**The change in volume per atom and density of states near the Fermi level of oxygen-doped crystals from calculation**

The table below lists the change in volume per atom and density of states near the Fermi level of 14 oxygen-doped crystals, all calculated with PBEsol in VASP.

```
crystal     crystal structure                                                               defect  change in volume (%)  DOS within 0.4 eV of the Fermi level (states/eV per atom)
TiMoN2                  P-6m2                                            O-doped, cell of 36 atoms                 0.335                                                      0.527
ZrMoN2                  P-6m2                                            O-doped, cell of 36 atoms                 0.901                                                      0.521
Nb2CS                P6_3/mmc                                            O-doped, cell of 32 atoms                −0.379                                                      0.476
HfWN2                   P-6m2                                            O-doped, cell of 36 atoms                 0.295                                                      0.403
TaMoN2                   P3m1                                            O-doped, cell of 32 atoms                 0.450                                                      0.335
GaInAsN                  P3m1  O-doped, +2.4% biaxial strain in the (0001) plane, cell of 36 atoms                 0.017                                                      0.319
HfMoN2                  P-6m2                                            O-doped, cell of 36 atoms                 0.205                                                      0.316
TaMoN                  P4/nmm                                            O-doped, cell of 24 atoms                 0.220                                                      0.292
Ta3Nb3B4C2              P-3m1                                            O-doped, cell of 36 atoms                 0.454                                                      0.278
HfC                    I4/mmm   O-doped, +0.5% biaxial strain in the (001) plane, cell of 32 atoms                −0.116                                                      0.168
ZrHfC2                   R-3m                                            O-doped, cell of 28 atoms                −0.286                                                      0.159
Ta5NbN6                  Pmm2                                            O-doped, cell of 24 atoms                 0.152                                                      0.139
Si2GeC                   Pmm2                                            O-doped, cell of 32 atoms                 0.788                                                      0.117
SiC                        Pm                                            O-doped, cell of 24 atoms                 4.721                                                      0.107
```

In this table the change in volume per atom and the density of states near the Fermi level show no clear relation to each other. At one end of the range is O-doped SiC, whose change in volume per atom is largest in the table at 4.721 %, and at the other end is O-doped Nb2CS, whose change in volume per atom is smallest, at −0.379 %.